## Computed values of distance to the site's neighbours and change in volume per atom for point defects in crystals that contain antimony

We start with 8 point defects in crystals that contain antimony. Their distance to the site's neighbours and change in volume per atom were calculated with LDA in CP2K, and the table shows the results.

<table>
<tr><th>crystal</th><th>crystal structure</th><th>defect</th><th>mean distance to neighbours (Å)</th><th>change in volume (%)</th></tr>
<tr><td>Bi5SbTe3Se3</td><td>P3m1</td><td>6.67% Co</td><td>2.5147</td><td>-2.8</td></tr>
<tr><td>AlIn2SbAs2</td><td>P3m1</td><td>25% Cd</td><td>2.6359</td><td>-1.2</td></tr>
<tr><td>InAlSb2</td><td>R3m</td><td>Pb-doped, −1% biaxial strain in the (0001) plane, cell of 28 atoms</td><td>2.8632</td><td>1.2</td></tr>
<tr><td>InSbTe2Se</td><td>R3m</td><td>14.3% Mg</td><td>2.8788</td><td>-1.6</td></tr>
<tr><td>InSb</td><td>I-4m2</td><td>12.5% Pb, +1.5% biaxial strain in the (001) plane</td><td>2.9087</td><td>1.5</td></tr>
<tr><td>Bi2Sb4Te9</td><td>Cm</td><td>As-doped, cell of 30 atoms</td><td>2.9722</td><td>-2.0</td></tr>
<tr><td>Sb2Te3</td><td>R-3m</td><td>16.7% Bi, +3% biaxial strain in the (0001) plane</td><td>2.9931</td><td>-1.7</td></tr>
<tr><td>GeSb2Te3S</td><td>R3m</td><td>Bi-doped, cell of 28 atoms</td><td>3.1198</td><td>0.5</td></tr>
</table>

At one end of the range is Bi-doped GeSb2Te3S, whose distance to the site's neighbours is largest in the table at 3.1198 Å, and at the other end is Bi5SbTe3Se3 with 6.67% Co, whose distance to the site's neighbours is smallest, at 2.5147 Å. In this table the change in volume per atom and the distance to the site's neighbours show no clear relation to each other.